## Computed bulk modulus and elastic constant C13 for crystals that contain tellurium

For 8 crystals that contain tellurium, the bulk modulus and elastic constant C13 have been calculated with PET-OMat-S+D3(BJ), using UPET 0.3.1. The results are collected in the table below. Whether every one of these crystals can be prepared is not shown by calculations of this kind, and some exist only on paper.

| crystal | structure | bulk modulus (GPa) | C13 (GPa) |
|---|---|---|---|
| Zn4Te2SeS | P-42m | 56.0 | 45 |
| MgCu2GeTe4 | I-42m | 51.0 | 44 |
| Hg5TeSe2S2 | R3m | 47.0 | 36 |
| BeCd2Te2Se | P3m1 | 47.7 | 33 |
| Bi5SbTe7Se2 | P3m1 | 38.4 | 30 |
| MnBiSbTe4 | R3m | 38.1 | 28 |
| Al4TeSeS2 | P3m1 | 30.4 | 11 |
| Ga2TeSe | P6_3mc | 28.1 | 9 |

A higher bulk modulus is, for the most part, accompanied by a higher elastic constant C13. One departure from the trend concerns BeCd2Te2Se and Hg5TeSe2S2. With a bulk modulus of 47.7 GPa, BeCd2Te2Se lies above Hg5TeSe2S2 at 47.0 GPa, but its elastic constant C13, 33 GPa, is lower than that of Hg5TeSe2S2, 36 GPa. The values of elastic constant C13 are bounded by those of Zn4Te2SeS and Ga2TeSe, at 45 GPa and 9 GPa respectively.